Calculated formation energy and volume per atom of crystals of space group I4/mmm

For 16 crystals of space group I4/mmm, the formation energy and volume per atom are given in the following table. The values were obtained from calculations with PBEsol in GPAW. It should be kept in mind that the mean atomic mass follows from the formula and is not a result of the calculations.

```
crystal	formation energy (eV/atom)	mean atomic mass (u)	volume per atom (Å³)
Ba2IrO4	-1.9638	75.8	15.1
Y2ScAlN4	-1.5146	38.2	12.4
Rb2CdI2Cl2	-1.4918	86.9	35.2
Mg3Pb2As2O2	-0.9538	74.4	18.2
Zr2TiC3	-0.8650	44.4	11.8
BaPd2As2	-0.7644	100.0	20.7
ScGa4Mo2	-0.3759	73.7	16.0
BaPt2B2	-0.3293	109.8	17.3
Ga2Cu2Se3S	-0.2992	66.9	17.3
Sn3Te2S	-0.2927	107.2	28.6
Na2PdH4	-0.2768	22.3	12.8
SrTa2Ag2Te7	-0.1703	129.9	29.2
LuNi2SiB2	-0.1572	57.0	12.3
Ag5Au4	-0.0510	147.5	16.9
TaNiGe2	-0.0127	96.2	14.6
LaMn4Zn8	0.0243	67.8	15.1
```

It can be seen that mean atomic mass and volume per atom mostly rise together: the crystals with a higher mean atomic mass usually have a larger volume per atom. The trend does not hold everywhere. Compared with Rb2CdI2Cl2, Ag5Au4 has a higher mean atomic mass (147.5 u against 86.9 u), but its volume per atom is smaller (16.9 Å³ against 35.2 Å³). The smallest volume per atom in this set, 11.8 Å³, belongs to Zr2TiC3, and the largest volume per atom, 35.2 Å³, belongs to Rb2CdI2Cl2.